## Calculated Young's modulus and band gap of crystals that contain cadmium

The table lists the Young's modulus and band gap of 13 crystals that contain cadmium, calculated with optB88-vdW in SIESTA 5.4.2.

| crystal | structure | Young's modulus (GPa) | band gap (eV) |
|---|---|---|---|
| CdO | P4_2/mnm | 28 | 0.00 |
| Cd2SnPbP4 | I-4 | 61 | 0.00 |
| ZnCdO2 | P4/mmm | 160 | 0.00 |
| ZnCd3O4 | Pm-3m | 160 | 0.00 |
| LaCd | CsCl type | 51 | 0.00 |
| CdHgS2 | P3m1 | 36 | 0.26 |
| CdAsSe3 | R-3 | 41 | 0.51 |
| CdPbPF | P4/nmm | 53 | 0.66 |
| CdPSe3 | R-3 | 42 | 1.05 |
| CdS | zinc blende | 44 | 1.07 |
| CaCdPF | P4/nmm | 77 | 1.31 |
| CdF2 | fluorite | 71 | 2.89 |
| CdCl2 | R-3m | 28 | 3.33 |

Sorting by Young's modulus leaves the band gap without any clear pattern. The mean Young's modulus is 116 GPa among the 3 crystals that contain oxygen and 50 GPa among the rest.